Table of formation energy and density for crystals that contain tin

The table lists the formation energy and density of 17 crystals that contain tin, which we calculate with r2SCAN+SOC in the unnamed code. The mean atomic mass does not come from the calculations: it follows from the formula.

| crystal | structure | formation energy (eV/atom) | density (g/cm³) | mean atomic mass (u) |
|---|---|---|---|---|
| Au5Sn | R32 | −0.006 | 16.77 | 183.93 |
| CuAuSn | R-3m | 0.006 | 11.05 | 126.41 |
| AgAuPdSn2 | P3m1 | −0.101 | 10.49 | 129.74 |
| TaSn2 | I4/mcm | 0.041 | 10.40 | 139.46 |
| CuAgSn | R-3m | 0.107 | 8.34 | 96.71 |
| InCuSn | R-3m | −0.009 | 7.71 | 99.03 |
| AlCu2Sn3 | Fmm2 | 0.148 | 7.38 | 85.03 |
| Ti3Sn | P6_3/mmc | −0.330 | 6.11 | 65.58 |
| Al3Cu2Sn | Fmm2 | −0.032 | 5.71 | 54.46 |
| GeSn | wurtzite | 0.046 | 5.53 | 95.67 |
| MgZnSn | half-Heusler | −0.123 | 5.34 | 69.46 |
| Sr4Sn2BiSbP4 | I4mm | −0.839 | 4.93 | 86.88 |
| Sn2TeS3 | R-3m | −0.390 | 4.84 | 76.87 |
| Sn2SeS3 | R-3m | −0.483 | 4.65 | 68.76 |
| Si5SnAs8 | Pm | 0.104 | 4.24 | 61.32 |
| GaAgSnS4 | I-4 | −0.567 | 4.15 | 60.65 |
| Si5SnC6 | P3m1 | −0.071 | 4.08 | 27.60 |

The mean atomic mass tends to rise with the density: where the density is higher, the mean atomic mass is mostly higher too. The tendency does not hold for Ti3Sn and Sr4Sn2BiSbP4. Although Ti3Sn has the higher density of the two, 6.11 g/cm³ against 4.93 g/cm³, its mean atomic mass of 65.58 u is lower than the 86.88 u of Sr4Sn2BiSbP4. For Sr4Sn2BiSbP4 the mean atomic mass is higher than for Ti3Sn, yet the density is lower. This follows from the volume per atom, 29.25 Å³ against 17.82 Å³. Likewise, Al3Cu2Sn shows the higher density (5.71 g/cm³, compared with 4.84 g/cm³ for Sn2TeS3), while its mean atomic mass is lower: 54.46 u against 76.87 u for Sn2TeS3. Density divides mean atomic mass by volume per atom, and Sn2TeS3 loses on volume: 26.35 Å³ against 15.83 Å³ for Al3Cu2Sn. That is why it is less dense despite its heavier atoms.